The table lists the net spin moment per atom and formation energy of 9 crystals that contain magnesium, calculated with PBE+U in VASP. Mean atomic masses are derived from the formulas, not from the calculations.

| crystal | structure | net moment per atom (μB) | mean atomic mass (u) | formation energy (eV/atom) |
|---|---|---|---|---|
| MgNi2O3 | Immm | 0.0 | 31.61 | −1.86 |
| MgCoSiO4 | Pnma | 0.0 | 25.05 | −2.67 |
| Mg2Mn3O5 | C2/m | 0.0 | 29.34 | −2.40 |
| MgNiGeO4 | Imma | 0.0 | 31.37 | −2.19 |
| Mg2MnRuO6 | P2_1/c | 0.1 | 30.06 | −2.20 |
| Mg3NiP2O9 | C2/m | 0.1 | 22.50 | −2.77 |
| Eu2Mg16Pt7 | Cmmm | 0.6 | 82.33 | −0.62 |
| Gd2MgPtO6 | P2_1/c | 1.4 | 62.99 | −2.89 |
| Eu6Mg5C | R-3c | 3.7 | 87.11 | 0.07 |

Crystals with a higher mean atomic mass tend to have a higher formation energy. Counter to this, Gd2MgPtO6 combines a higher mean atomic mass than Mg2Mn3O5 (62.99 u against 29.34 u) with a lower formation energy (−2.89 eV/atom against −2.40 eV/atom). Eu6Mg5C has the highest formation energy in the table, 0.07 eV/atom. The lowest is that of Gd2MgPtO6, −2.89 eV/atom.